Band gap, static permittivity, birefringence and maximum zone-centre phonon frequency without LO shift in a set of crystals that contain rubidium

The table lists 15 crystals that contain rubidium with their band gap, static permittivity, birefringence and maximum zone-centre phonon frequency without LO shift, calculated with r2SCAN in the unnamed plane-wave code.

| crystal | structure | band gap (eV) | static relative permittivity | birefringence, extraordinary less ordinary index | max. phonon at Γ, no LO shift (cm⁻¹) |
|---|---|---|---|---|---|
| RbI | rock salt | 4.45 | 4.83 | 0.000 | 74.94 |
| RbBr | rock salt | 4.89 | 4.79 | 0.000 | 88.13 |
| RbCl | rock salt | 5.55 | 4.82 | 0.000 | 117.59 |
| RbKCl2 | P4/mmm | 5.62 | 5.13 | 0.000 | 147.77 |
| RbLaS2 | R-3m | 3.00 | 11.86 | −0.235 | 242.90 |
| RbZnF3 | cubic perovskite | 4.66 | 7.46 | 0.000 | 374.40 |
| RbMgF3 | cubic perovskite | 8.31 | 5.78 | 0.000 | 405.07 |
| RbCdF3 | cubic perovskite | 3.96 | 11.89 | 0.000 | 421.47 |
| RbH | rock salt | 3.32 | 7.50 | 0.000 | 442.30 |
| RbBiF6 | R-3 | 3.87 | 5.41 | 0.018 | 552.82 |
| RbSbF6 | R-3 | 6.27 | 4.86 | 0.012 | 638.40 |
| RbAsF6 | R-3 | 6.65 | 4.59 | 0.012 | 676.52 |
| RbPF6 | R-3 | 8.57 | 4.48 | 0.012 | 804.92 |
| Rb3NbO8 | I-42m | 3.33 | 8.19 | −0.001 | 910.59 |
| RbBe2BO3F2 | R32 | 6.76 | 4.84 | −0.071 | 1305.58 |

Among these crystals, RbI has the lowest maximum zone-centre phonon frequency without LO shift, 74.94 cm⁻¹, while that of RbBe2BO3F2 is highest, 1305.58 cm⁻¹. In this table, the maximum zone-centre phonon frequency without LO shift and the band gap show no clear relation.

A mean maximum zone-centre phonon frequency without LO shift of 647.40 cm⁻¹ holds for the 8 crystals that contain fluorine, against 289.17 cm⁻¹ for the rest. One element descends its group in the series RbCl 117.59 cm⁻¹, RbBr 88.13 cm⁻¹, RbI 74.94 cm⁻¹, and the maximum zone-centre phonon frequency without LO shift becomes smaller at each step.